### Computed values for crystals that contain phosphorus: volume per atom, shear modulus and elastic constant C44

For 12 crystals that contain phosphorus, the volume per atom, shear modulus and elastic constant C44 were calculated with PBEsol, using VASP, and are collected in the table below.

\begin{tabular}{lrrr}
\hline
crystal & volume per atom (Å³) & shear modulus (GPa) & C44 (GPa) \\
\hline
GaB2P3 (I-4m2) & 14.07 & 101.0 & 114.03 \\
Al4PN3 (P-43m) & 12.62 & 81.9 & 113.06 \\
LaFe2P2 (I4/mmm) & 15.28 & 85.0 & 93.94 \\
Li5MoP2N (P4/mmm) & 12.30 & 57.3 & 61.41 \\
Al4As3P (P-43m) & 22.27 & 40.9 & 53.19 \\
Sn3P4 (P-43m) & 24.20 & 29.3 & 38.32 \\
BiPO4 (I4\_1/a) & 11.69 & 33.3 & 37.55 \\
Mg3P2 (P-3m1) & 19.20 & 30.2 & 33.07 \\
In4CdP4Se (R3m) & 25.92 & 28.1 & 23.78 \\
YPtP (half-Heusler) & 20.10 & 21.3 & 15.06 \\
Li2InPTe (P4/mmm) & 21.20 & 20.1 & 13.97 \\
Y4AsPSe3 (P-6m2) & 26.52 & 14.2 & 5.78 \\
\hline
\end{tabular}

Of the crystals in the table, GaB2P3 has the highest shear modulus (101.0 GPa) and Y4AsPSe3 has the lowest shear modulus (14.2 GPa). There is a general trend in the table. When the elastic constant C44 is higher, the shear modulus is in most cases higher as well. The trend does not hold for Al4PN3 and LaFe2P2. Although Al4PN3 has the higher elastic constant C44, 113.06 GPa compared with 93.94 GPa, its shear modulus of 81.9 GPa is lower than that of LaFe2P2, 85.0 GPa.